For 9 crystals that contain arsenic, the table gives the density of states near the Fermi level and Fermi velocity as calculated with LDA using PySCF 2.15.1. All structures come from an earlier relaxation with PBEsol. Unlike the other columns, the mean atomic mass follows directly from the formula.

```
crystal   structure  DOS within 0.2 eV of the Fermi level (states/eV per atom)  mean atomic mass (u)  mean Fermi velocity (×10⁵ m/s)
SnAs      rock salt                                                        0.3                  96.8                           15.22
InBSbAs        P3m1                                                        0.4                  80.6                            7.43
AlBSbAs        P3m1                                                        0.2                  58.6                            5.30
Li3As    Cu3Au type                                                        0.4                  23.9                            4.92
TaWAs2         Pmm2                                                        0.4                 128.7                            4.62
TbSnAs        P-6m2                                                        2.7                 117.5                            1.31
TbInAs        P-6m2                                                        2.4                 116.2                            1.19
HoAs      rock salt                                                        7.1                 119.9                            0.34
PrAs      rock salt                                                        7.2                 107.9                            0.32
```

The Fermi velocity mostly falls as the density of states near the Fermi level rises across the table. SnAs has a higher density of states near the Fermi level than AlBSbAs (0.3 states/eV per atom against 0.2 states/eV per atom). Its Fermi velocity, at 15.22 ×10⁵ m/s, is nevertheless higher than the 5.30 ×10⁵ m/s of AlBSbAs. The Fermi velocity ranges from 0.32 ×10⁵ m/s for PrAs to 15.22 ×10⁵ m/s for SnAs.